## Results for films with (10-10) faces: electron affinity and band gap

For 7 films with (10-10) faces, the electron affinity and band gap were calculated with r2SCAN in GPAW 26.7.0. The results follow.

| crystal | crystal structure | film | electron affinity (eV) | band gap (eV) |
|---|---|---|---|---|
| GaSb(10-10) | wurtzite | 15.2 Å | 4.0 | 0.668 |
| ZnSe(10-10) | P6_3mc | 10.3 Å | 3.9 | 1.921 |
| AlAs(10-10) | wurtzite | 13.9 Å | 3.8 | 1.830 |
| Ge(10-10) | P6_3/mmc | 13.9 Å, H-capped | 3.6 | 0.838 |
| SiGe(10-10) | wurtzite | 10.1 Å, H-capped | 3.5 | 1.049 |
| ZnS(10-10) | wurtzite | 6.6 Å | 3.3 | 2.894 |
| SiC(10-10) | P6_3mc | 8.0 Å, H-capped | 2.0 | 3.179 |

Where the band gap is larger, the electron affinity is mostly smaller. Compare ZnSe(10-10) and Ge(10-10). The band gap is larger for ZnSe(10-10) (1.921 eV) than for Ge(10-10) (0.838 eV), while the electron affinity is larger for ZnSe(10-10) (3.9 eV) than for Ge(10-10) (3.6 eV). GaSb(10-10) shows the largest electron affinity of the set, 4.0 eV, and SiC(10-10) the smallest, 2.0 eV.